**Calculated band gaps for crystals that contain lead**

For 18 crystals that contain lead, the table gives the band gaps as calculated with PBE0@PBE using GPAW. The geometries used here had been relaxed with PBEsol. The mean atomic mass is derived from the formula alone.

| crystal | structure | band gap (eV) | mean atomic mass (u) |
|---|---|---|---|
| PbS | rock salt | 1.4 | 120 |
| PbCl2 | rutile | 4.6 | 93 |
| ZnPbS2 | Cm | 2.2 | 84 |
| SnPbBi2O6 | R32 | 2.4 | 84 |
| PbF2 | fluorite | 6.5 | 82 |
| NbPb2SbO6 | Amm2 | 1.8 | 73 |
| CaHf2PbO6 | P4/mmm | 5.2 | 70 |
| Ba2SnPbO6 | I4/m | 1.9 | 70 |
| Sr3Hf2PbO9 | P-3m1 | 5.6 | 65 |
| WGe3Pb3O12 | R3 | 5.6 | 64 |
| Sr2PbO4 | Pbam | 3.3 | 64 |
| PbSb2O6 | P-31m | 3.8 | 61 |
| Zn5PbS6 | P3m1 | 2.1 | 61 |
| CaSn2PbO6 | P4/mmm | 4.2 | 58 |
| AlGa3Pb2O8 | P1 | 5.6 | 56 |
| Nb2PbO6 | R3 | 5.2 | 54 |
| Na4PbO4 | P-1 | 3.5 | 40 |
| Si5PbC6 | P3m1 | 1.7 | 35 |

No clear link between the band gap and the mean atomic mass appears in these data. Of the crystals listed, PbF2 has the largest band gap, at 6.5 eV, and PbS the smallest, at 1.4 eV.